Calculated surface energy and mean nearest-neighbour distance of films with (001) faces that contain germanium

Calculations with PBE, carried out in GPAW 26.7.0, gave the surface energy and mean nearest-neighbour distance of 14 films with (001) faces that contain germanium shown in the table.

| crystal | crystal structure | film | surface energy (J/m²) | mean nearest-neighbour distance (Å) |
|---|---|---|---|---|
| CrGeTe2(001) | Pnnm | 4.1 Å | 0.2 | 2.7456 |
| ZrGeO4(001) | I4_1/a | 5.3 Å | 0.8 | 1.8565 |
| HfGeO4(001) | I4_1/a | 5.3 Å | 0.9 | 1.8567 |
| NiPd2RuGe2(001) | P-4m2 | 6.5 Å | 1.1 | 2.5585 |
| PdGe(001) | Pnma | 6.3 Å | 1.2 | 2.5109 |
| Zr2Si3Ge(001) | C2/m | 22.3 Å | 1.2 | 2.5783 |
| RuGe(001) | P2_13 | 4.9 Å | 1.3 | 2.4133 |
| CoGe(001) | P2_13 | 11.6 Å | 1.3 | 2.3728 |
| RhGe(001) | Pnma | 6.5 Å | 1.4 | 2.4609 |
| SiGeO4(001) | P2_1 | 7.1 Å | 1.5 | 1.6489 |
| TiGe2(001) | Fddd | 8.8 Å | 1.5 | 2.6203 |
| Co2SiGe(001) | P2_1 | 4.5 Å | 1.8 | 2.2944 |
| CoIrSiGe(001) | P2_1 | 9.5 Å | 1.8 | 2.3664 |
| MoSiGe(001) | Cmcm | 11.6 Å | 1.9 | 2.5838 |

The mean nearest-neighbour distance and the surface energy did not show any consistent trend with respect to each other in this set. Although the mean nearest-neighbour distance of NiPd2RuGe2(001) (2.5585 Å) was close to that of MoSiGe(001) (2.5838 Å), the surface energy differed markedly, at 1.1 J/m² against 1.9 J/m². Among these crystals, the surface energy reached its maximum of 1.9 J/m² for MoSiGe(001) and its minimum of 0.2 J/m² for CrGeTe2(001).